# Crystals of space group R-3m: calculated Fermi velocity and density of states near the Fermi level

The table lists the Fermi velocity and density of states near the Fermi level of 13 crystals of space group R-3m, calculated at the LDA level with FLEUR. Prior to these calculations, all structures had been relaxed using PBE.

```
crystal  mean Fermi velocity (×10⁵ m/s)  DOS within 0.2 eV of the Fermi level (states/eV per atom)
ZrNbC2                            6.221                                                       0.32
MnCuSe2                           5.525                                                       0.34
MgFeO2                            1.955                                                       0.44
CuPt                              7.207                                                       0.44
NbVC2                             4.766                                                       0.44
MnCuS2                            4.190                                                       0.45
MnCuTe2                           5.358                                                       0.48
TiTaSi2                           3.932                                                       0.63
NbMn                              4.429                                                       1.02
CoPd                              3.278                                                       1.21
CoIr                              3.793                                                       1.49
FeRu                              3.503                                                       1.54
NiPd                              2.678                                                       1.76
```

The density of states near the Fermi level generally runs counter to the Fermi velocity, being lower in crystals whose Fermi velocity is higher. This tendency is not without exceptions. Although NbMn has the higher Fermi velocity (4.429 ×10⁵ m/s against 1.955 ×10⁵ m/s for MgFeO2), its density of states near the Fermi level of 1.02 states/eV per atom is higher than that of MgFeO2, 0.44 states/eV per atom. The 4 crystals that contain copper have a mean density of states near the Fermi level of 0.43 states/eV per atom, compared with 0.98 states/eV per atom for the remaining entries. The highest density of states near the Fermi level in the table, 1.76 states/eV per atom, belongs to NiPd, and the lowest, 0.32 states/eV per atom, to ZrNbC2.